**Shear modulus, bulk modulus and formation energy for crystals of four elements**

The table holds calculated shear modulus, bulk modulus and formation energy. It covers 16 crystals of four elements. The method is PET-OMat-S, and the program is UPET 0.3.1.

| crystal | structure | shear modulus (GPa) | bulk modulus (GPa) | formation energy (eV/atom) |
|---|---|---|---|---|
| HfTa3CN3 | Amm2 | 120.09 | 296.1 | -1.1019 |
| TaNbWC3 | P-62c | 138.82 | 285.7 | -0.0423 |
| ZrHfMo2N4 | Cm | 149.75 | 280.4 | -1.0407 |
| Zr2Hf2TiN5 | Immm | 134.18 | 242.4 | -1.7839 |
| VCoNi3Mo | C2 | 86.16 | 214.0 | -0.1192 |
| VW4Si7Ge3 | Cm | 141.31 | 190.9 | -0.2205 |
| TiTaW2Si4 | Pmm2 | 61.75 | 178.9 | -0.2168 |
| Co2Ni2PdPt3 | Amm2 | 89.69 | 177.0 | -0.0670 |
| MnCr2Ni2Pt3 | Cmmm | 94.61 | 152.9 | -0.1864 |
| TiCoPd3Si10 | R3m | 40.67 | 124.3 | -0.2781 |
| GaCoCuAs | Pmn2_1 | 43.40 | 114.0 | -0.1044 |
| LuMnIn2Ni4 | R-3m | 27.88 | 112.8 | -0.2398 |
| GaIn4Sb3As2 | Cm | 22.15 | 42.4 | -0.1588 |
| TaVTe5Se3 | P1 | 20.96 | 38.0 | -0.3183 |
| ZrTiSn2S8 | C2/m | 24.08 | 37.7 | -0.8365 |
| BaSrIn4Sb4 | P-3m1 | 18.42 | 33.5 | -0.4767 |

Knowing the formation energy of a crystal here says little about its shear modulus. The formation energy ranges from -1.7839 eV/atom for Zr2Hf2TiN5 to -0.0423 eV/atom for TaNbWC3.